# Calculated values of mean nearest-neighbour distance and density across crystals of space group Fm-3m that contain bromine

Below we give the mean nearest-neighbour distance and density for 14 crystals of space group Fm-3m that contain bromine, as calculated with PET-OMAD-S in UPET. Unlike the other columns, the mean atomic mass is not a calculated result. It follows from the formula alone.

```
crystal     mean nearest-neighbour distance (Å)  density (g/cm³)  mean atomic mass (u)
Cs2InAgBr6                                 2.93            4.942                 96.79
Cs2CdPbBr6                                 3.01            4.856                106.49
Cs2AgSbBr6                                 2.99            4.758                 97.49
Cs2YAgBr6                                  2.99            4.581                 94.20
Cs2SnBr6                                   2.89            4.553                 95.99
Rb2InAgBr6                                 2.92            4.531                 87.30
Rb2SnBr6                                   2.87            4.256                 85.45
Rb2SeBr6                                   2.82            4.220                 81.04
K2InAgBr6                                  2.91            4.090                 78.03
Cs2NaYBr6                                  3.01            4.026                 85.71
K2SnBr6                                    2.86            3.856                 75.15
Cs3ScBr6                                   3.01            3.670                 92.31
Cs3YBr6                                    3.12            3.573                 96.71
Cs3LaBr6                                   3.25            3.493                101.71
```

A larger mean nearest-neighbour distance mostly goes with a higher mean atomic mass in this set. The trend does not hold for Cs2NaYBr6 and Cs2InAgBr6. Although the mean nearest-neighbour distance of Cs2NaYBr6 is larger (3.01 Å against 2.93 Å), its mean atomic mass is lower (85.71 u against 96.79 u). With 3.25 Å, Cs3LaBr6 reaches the largest mean nearest-neighbour distance of the set. Rb2SeBr6 marks the other end with 2.82 Å. In the series K2SnBr6 2.86 Å, Rb2SnBr6 2.87 Å, Cs2SnBr6 2.89 Å, one element moves down its group of the periodic table, and the mean nearest-neighbour distance increases with every step.